The table below lists the effective electron mass, Young's modulus and c-axis lattice thermal conductivity at 300 K of 11 crystals of space group R3m, all of which were calculated with PBEsol in the unnamed plane-wave code.

| crystal | electron mass (mₑ) | Young's modulus (GPa) | c-axis lattice thermal conductivity at 300 K (W/(m K)) |
|---|---|---|---|
| B5SbAs3P | 0.317 | 278 | 87 |
| AlGa4As2P3 | 0.101 | 119 | 19 |
| Zn3BeSeS3 | 0.231 | 99 | 18 |
| Al7Sb3As4 | 0.108 | 86 | 16 |
| Al5Sb4As | 0.111 | 77 | 22 |
| Al7Sb6As | 0.125 | 76 | 22 |
| Zn5Cd2S7 | 0.158 | 73 | 7 |
| Zn3CdSeS3 | 0.137 | 73 | 12 |
| Zn5Te2Se3 | 0.081 | 69 | 8 |
| CdPb3Te2Se2 | 0.174 | 55 | 1 |
| Cd5Te4Se | 0.048 | 39 | 4 |

Of all the crystals in the table, B5SbAs3P has the highest c-axis lattice thermal conductivity at 300 K at 87 W/(m K), while CdPb3Te2Se2 has the lowest c-axis lattice thermal conductivity at 300 K at 1 W/(m K). Crystals with a higher c-axis lattice thermal conductivity at 300 K tend to have a higher Young's modulus as well, although this is a general tendency and not a strict rule.

When Al7Sb6As and Zn3BeSeS3 are compared, the tendency is reversed: Al7Sb6As has the higher c-axis lattice thermal conductivity at 300 K, 22 W/(m K) against 18 W/(m K), yet its Young's modulus is lower, 76 GPa against 99 GPa. Taking only the 4 crystals that contain antimony, the mean c-axis lattice thermal conductivity at 300 K is 37 W/(m K), while for the remaining crystals it is 10 W/(m K). It should be kept in mind that calculations of this kind do not show whether all of these crystals can actually be made, and some of them exist only on paper.